## Sheets that contain chromium: calculated maximum atomic spin moment and ionisation energy

Listed below are the calculated maximum atomic spin moment and ionisation energy of 7 sheets that contain chromium. The calculations were done with rVV10 in the unnamed code.

```
crystal             form  max. spin moment of an atom (μB)  ionisation energy (eV)
CrH2O2          2 layers                             2.973                    2.79
CrSiTe3     single layer                             3.002                    5.11
Cr2SiGeTe6      2 layers                             2.994                    5.15
Cr2SiGeSe6      2 layers                             2.842                    5.67
CrClO           2 layers                             2.400                    5.87
CrSBr           2 layers                             2.694                    5.92
CrCl3       single layer                             2.639                    6.85
```

The maximum atomic spin moment is largest for CrSiTe3 (3.002 μB) and smallest for CrClO (2.400 μB). In most cases, a larger maximum atomic spin moment goes together with a lower ionisation energy. CrSiTe3 is an exception to this trend: its maximum atomic spin moment is larger than that of CrH2O2 (3.002 μB against 2.973 μB), yet its ionisation energy is higher (5.11 eV against 2.79 eV). If the table is split into the 3 crystals that contain silicon and the others, the mean maximum atomic spin moment is 2.946 μB for the first group and 2.676 μB for the second. CrH2O2 and Cr2SiGeTe6 have nearly the same maximum atomic spin moment (2.973 μB and 2.994 μB), but their ionisation energy differs clearly: 2.79 eV for CrH2O2 and 5.15 eV for Cr2SiGeTe6.